# The maximum zone-centre phonon frequency without LO shift, formation energy and volume per atom of crystals of four elements

This table gives the maximum zone-centre phonon frequency without LO shift, formation energy and volume per atom for 7 crystals of four elements. The values come from calculations with SevenNet-l3i5, done in SevenNet.

```
crystal     structure  max. phonon at Γ, no LO shift (cm⁻¹)  formation energy (eV/atom)  volume per atom (Å³)
AlGaInN3         I4mm                                   664                       −0.23                11.341
YTiTa2O8           C2                                   751                       −2.97                11.919
SrCaRu2O6        Imm2                                   560                       −1.77                12.232
Al6CoCu4Ir       P2/m                                   456                       −0.33                13.801
LaTaTe2O2        R-3m                                   634                       −1.49                20.792
GaIn4SbAs4       I4mm                                   187                       −0.03                24.650
SrCuBiSe3        Cmcm                                   156                       −0.86                25.620
```

The maximum zone-centre phonon frequency without LO shift is highest for YTiTa2O8, with 751 cm⁻¹. It is lowest for SrCuBiSe3, with 156 cm⁻¹. The table shows an inverse link. A larger volume per atom mostly comes with a lower maximum zone-centre phonon frequency without LO shift. YTiTa2O8 and AlGaInN3 go against this tendency. The volume per atom of YTiTa2O8 is larger, 11.919 Å³ against 11.341 Å³. Yet its maximum zone-centre phonon frequency without LO shift is higher, 751 cm⁻¹ against 664 cm⁻¹. The maximum zone-centre phonon frequency without LO shift averages 648 cm⁻¹ over the 3 crystals that contain oxygen. Over the rest it averages 366 cm⁻¹.